The volume per atom and Poisson's ratio of crystals of space group P6/mmm from calculation

Calculated values of volume per atom and Poisson's ratio for 11 crystals of space group P6/mmm are collected in the table. All calculations used LDA and were run in VASP 6.6.1.

| crystal | volume per atom (Å³) | Poisson's ratio |
|---|---|---|
| BaLi5 | 26.6 | 0.3585 |
| Zr | 21.6 | 0.3228 |
| Hf | 20.6 | 0.2818 |
| In2Ni3Au | 15.8 | 0.3458 |
| Ti | 15.8 | 0.2946 |
| WO3 | 14.9 | 0.2449 |
| HfB2 | 9.6 | 0.1397 |
| MgB2 | 9.2 | 0.1806 |
| NbB2 | 9.0 | 0.2066 |
| AlB2 | 8.3 | 0.2049 |
| TiB2 | 8.2 | 0.1274 |

BaLi5 has the highest Poisson's ratio in the table, at 0.3585, and TiB2 the lowest, at 0.1274. Crystals with a higher Poisson's ratio tend to have a larger volume per atom as well. The trend does not hold for NbB2 relative to HfB2. The Poisson's ratio is higher for NbB2 (0.2066) than for HfB2 (0.1397), while the volume per atom is smaller for NbB2 (9.0 Å³) than for HfB2 (9.6 Å³). A mean Poisson's ratio of 0.1718 is found for the 5 crystals that contain boron, compared with 0.3081 for all others.